For 12 crystals of space group I4/mmm, the table reports volumes per atom as obtained from calculations with PBE. These calculations were carried out in ABINIT 10.8.3. The mean atomic mass is included for reference. It is obtained from the formula rather than computed. Volumes from PBE tend to exceed measured values a little. As a result, the calculated densities are slightly low.

```
crystal      volume per atom (Å³)  mean atomic mass (u)
SrLi2Ta2Se7                  23.8                    85
K2SeBr6                      33.8                    71
Rb2HgF4                      22.0                    64
Al2Sn                        20.8                    58
SrLi2Ta2S7                   20.9                    57
SrLi2Ta2O7                   12.1                    48
Zr2N2O                       18.0                    45
YNi2B2C                      10.9                    40
Mg3Zn2O5                      9.8                    28
Na2NiO2                      19.6                    27
Al                           17.0                    27
C                             6.0                    12
```

Of the crystals listed, K2SeBr6 has the largest volume per atom, at 33.8 Å³. The smallest volume per atom belongs to C, at 6.0 Å³. Where the mean atomic mass is higher, the volume per atom is usually larger as well. The trend does not hold for SrLi2Ta2O7 relative to Na2NiO2. The mean atomic mass is higher for SrLi2Ta2O7 (48 u) than for Na2NiO2 (27 u). The volume per atom of SrLi2Ta2O7 (12.1 Å³) is nonetheless smaller than that of Na2NiO2 (19.6 Å³). The tendency also fails for YNi2B2C and Al. Of the two, YNi2B2C has the higher mean atomic mass, at 40 u, while Al has 27 u. The volume per atom of YNi2B2C, at 10.9 Å³, is smaller than that of Al, at 17.0 Å³. In the series SrLi2Ta2O7 12.1 Å³, SrLi2Ta2S7 20.9 Å³, SrLi2Ta2Se7 23.8 Å³, one element moves down a group while the rest stays fixed. The volume per atom rises at every step.